# Results on mean nearest-neighbour distance, density, minimum optical phonon frequency and maximum zone-centre phonon frequency without LO shift for crystals of two elements

Calculations with PET-OMAD-S in UPET have now been completed for 7 crystals of two elements, and the table presents the resulting mean nearest-neighbour distance, density, minimum optical phonon frequency and maximum zone-centre phonon frequency without LO shift.

| crystal | mean nearest-neighbour distance (Å) | density (g/cm³) | min. optical phonon at Γ (cm⁻¹) | max. phonon at Γ, no LO shift (cm⁻¹) |
|---|---|---|---|---|
| TaAl3 (I4/mmm) | 2.708 | 7.0 | 168.03 | 340 |
| Si5Sn3 (R3m) | 2.454 | 4.1 | 36.55 | 457 |
| Mg2Cd (antifluorite) | 2.895 | 3.6 | 173.98 | 189 |
| PtRh3 (P-6m2) | 2.657 | 15.1 | 69.07 | 245 |
| AlC (P6_3/mmc) | 2.001 | 2.8 | 132.86 | 659 |
| Si7Ge (R3m) | 2.355 | 2.8 | 70.24 | 498 |
| TaBe2 (cubic Laves) | 2.423 | 9.7 | 159.25 | 615 |

- In general, the larger the mean nearest-neighbour distance, the lower the maximum zone-centre phonon frequency without LO shift, with some exceptions.
- This does not hold for TaAl3 and PtRh3. The mean nearest-neighbour distance is 2.708 Å for TaAl3 and 2.657 Å for PtRh3, while the maximum zone-centre phonon frequency without LO shift is 340 cm⁻¹ and 245 cm⁻¹, so the maximum zone-centre phonon frequency without LO shift of TaAl3 is higher.
- Of the crystals in the table, Mg2Cd has the largest mean nearest-neighbour distance, at 2.895 Å, and AlC the smallest, at 2.001 Å.